Notes on crystals of three elements: minimum direct gaps

Below you find the minimum direct gaps for 10 crystals of three elements. The numbers are calculated values. We used PW91 in ABINIT. The structures used here come from an earlier relaxation with PBEsol. The mean atomic mass is not a calculated result. It follows from the formula.

<table>
<tr><th>crystal</th><th>minimum direct gap (eV)</th><th>mean atomic mass (u)</th></tr>
<tr><td>Cd2PbTe3 (Imm2)</td><td>1.55</td><td>135.80</td></tr>
<tr><td>ZnPbTe2 (P-4m2)</td><td>1.32</td><td>131.94</td></tr>
<tr><td>CdPb3S4 (R-3m)</td><td>0.61</td><td>107.78</td></tr>
<tr><td>MgZnTe2 (P-4m2)</td><td>1.61</td><td>86.22</td></tr>
<tr><td>CsNaSe (P4/nmm)</td><td>1.62</td><td>78.29</td></tr>
<tr><td>PbTiO3 (P4mm)</td><td>2.28</td><td>60.61</td></tr>
<tr><td>CdSnO3 (R3c)</td><td>0.78</td><td>55.82</td></tr>
<tr><td>Ti2SnO6 (C222)</td><td>3.63</td><td>34.49</td></tr>
<tr><td>SnC2O6 (C222)</td><td>2.41</td><td>26.53</td></tr>
<tr><td>GaAl3N4 (P3m1)</td><td>3.35</td><td>25.84</td></tr>
</table>

The largest minimum direct gap belongs to Ti2SnO6 (3.63 eV). The smallest minimum direct gap belongs to CdPb3S4 (0.61 eV). The minimum direct gap and the mean atomic mass mostly move in opposite directions here. Where the minimum direct gap is larger, the mean atomic mass is usually lower. The tendency does not always hold. For MgZnTe2 the minimum direct gap is 1.61 eV, for CdSnO3 it is 0.78 eV. The mean atomic mass of MgZnTe2 is 86.22 u, which is higher than the 55.82 u of CdSnO3.